**Density and lattice parameter a of crystals with the spinel structure**

Using UPET and PET-MAD-S 1.6, the density and lattice parameter a were calculated for 7 crystals with the spinel structure. The results are tabulated below.

```
crystal   density (g/cm³)  a (Å)
In2CdS4               4.8  10.91
Na2WSe4               4.7  11.59
In2HgS4               5.7  10.93
Na2WS4                3.5  11.06
Na2WO4                5.2   9.07
Sc2ZnSe4              4.7  11.00
Ge2SiN4               5.8   8.05
```

The densities range from 3.5 g/cm³ for Na2WS4 to 5.8 g/cm³ for Ge2SiN4. Crystals with a larger lattice parameter a tend to have a lower density, although the trend is not without exceptions.

One departure concerns Na2WSe4 and Na2WS4. The lattice parameter a is 11.59 Å for Na2WSe4 and 11.06 Å for Na2WS4, while the density is 4.7 g/cm³ and 3.5 g/cm³ respectively, so the density of Na2WSe4 is higher despite the larger lattice parameter a. For In2HgS4 the lattice parameter a is 10.93 Å and the density 5.7 g/cm³. For Na2WS4 the values are 11.06 Å and 3.5 g/cm³, so only the density differs appreciably. Going down the group, the density rises at some steps and falls at others (Na2WO4 5.2 g/cm³, Na2WS4 3.5 g/cm³, Na2WSe4 4.7 g/cm³). A mean density of 4.5 g/cm³ is found for the 3 crystals that contain sodium, against 5.2 g/cm³ for all other entries.